**Point defects in crystals that contain oxygen and their calculated maximum atomic spin moment and gap between filled and empty levels**

The following values of maximum atomic spin moment and gap between filled and empty levels were obtained from LAK calculations in VASP 6.6.1 for 10 point defects in crystals that contain oxygen. The geometries used here come from a relaxation carried out beforehand with r2SCAN.

```
crystal	crystal structure	defect	max. spin moment of an atom (μB)	gap between filled and empty levels (eV)
SiO2	P3_221	B-doped, cell of 27 atoms	0.280	0.11
Ti2GaCuO6	R3	Pd-doped, cell of 40 atoms	0.869	0.00
AlGaIn2O6	P-6m2	In vacancy, cell of 29 atoms	0.358	0.00
Si2N2O	Cmc2_1	Si vacancy, cell of 29 atoms	0.649	1.10
BaSnO3	cubic perovskite	25% Au	0.500	0.91
Ba3MgNb2O9	P-3m1	Ba vacancy (site 1 of 2), cell of 29 atoms	0.384	0.00
Ba2TiSnO6	Fm-3m	4.17% P	0.347	0.00
CdSiSnO5	C2/c	In-doped, cell of 32 atoms	0.246	0.32
Mg2ZnO3	P-6m2	Au-doped, cell of 48 atoms	0.485	1.02
BPO4	I-4	20% Zn	0.129	0.18
```

Within this table, the gap between filled and empty levels and the maximum atomic spin moment appear to be unrelated. Among these crystals, the maximum atomic spin moment of Pd-doped Ti2GaCuO6 is the largest, at 0.869 μB. That of BPO4 with 20% Zn is the smallest, at 0.129 μB.